## Ionisation energy and minimum direct gap calculated for films with (100) faces

The table below lists the ionisation energy and minimum direct gap of 13 films with (100) faces. All values were calculated with HSE06@PBE in GPAW. The structures were not relaxed in these calculations. They had already been relaxed with PBEsol.

```
crystal,crystal structure,film,ionisation energy (eV),minimum direct gap (eV)
BaCa2As2(100),Cmc2_1,6.9 Å,3.74,0.92
BaCdPF(100),P4/nmm,4.3 Å,4.11,1.53
Pb5TeSe4(100),C2/m,12.6 Å,4.89,1.11
AlGa2As2P(100),I-4m2,7.9 Å,5.59,2.27
GaIn2P3(100),Imm2,6.1 Å,5.66,1.64
HfO2(100),P4_2/nmc,5.4 Å,5.80,4.21
ZrHfO4(100),Pmmn,5.4 Å,5.84,4.33
LiGaS2(100),Pmn2_1,17.1 Å,6.72,3.30
Ta2O5(100),Pmmn,9.6 Å,7.31,4.37
Na5Br2Cl3(100),C2/m,18.2 Å,7.35,5.66
CaLi2GeO4(100),I-42m,7.7 Å,8.40,5.17
HfGeO4(100),Cmmm,13.1 Å,9.19,2.93
SiGeO4(100),P-42_1m,6.5 Å,9.87,4.84
```

Of all crystals in the table, Na5Br2Cl3(100) has the largest minimum direct gap, 5.66 eV, while BaCa2As2(100) has the smallest minimum direct gap, 0.92 eV. When the crystals are compared in pairs, the one with the higher ionisation energy usually also has the larger minimum direct gap. An exception to this tendency is formed by HfGeO4(100) and ZrHfO4(100). The ionisation energy of HfGeO4(100) is higher (9.19 eV against 5.84 eV), yet its minimum direct gap (2.93 eV) is smaller than that of ZrHfO4(100) (4.33 eV). The 6 crystals that contain oxygen have a mean minimum direct gap of 4.31 eV. For the others, a mean of 2.35 eV is found.